### Table of elastic constant C44 and volume per atom for crystals that contain indium

This report covers 6 crystals that contain indium. For each of them I calculated the elastic constant C44 and volume per atom with PBE in VASP 6.6.1, and the table gives the values.

| crystal | C44 (GPa) | volume per atom (Å³) |
|---|---|---|
| Y2ScInN4 (R-3m) | 85.3 | 13.49 |
| GaInAs2 (P-4m2) | 39.8 | 26.62 |
| Al2In3SbAs4 (R3m) | 24.4 | 28.37 |
| InFeCo2 (Heusler) | 91.3 | 13.33 |
| AlInO3 (P6_3/mmc) | 110.8 | 11.25 |
| In3As2P (I-4m2) | 35.3 | 28.55 |

The volume per atom ranges from 11.25 Å³ for AlInO3 to 28.55 Å³ for In3As2P. On the whole, a smaller volume per atom is mostly found in the crystals whose elastic constant C44 is higher.

The trend does not hold for In3As2P and Al2In3SbAs4. Although the elastic constant C44 of In3As2P is higher (35.3 GPa compared with 24.4 GPa), its volume per atom of 28.55 Å³ is larger than the 28.37 Å³ of Al2In3SbAs4. The mean volume per atom differs between the two groups, at 27.85 Å³ for the 3 crystals that contain arsenic and 12.69 Å³ for all others.

PBE usually gives volumes slightly larger than measured, and so densities slightly too low.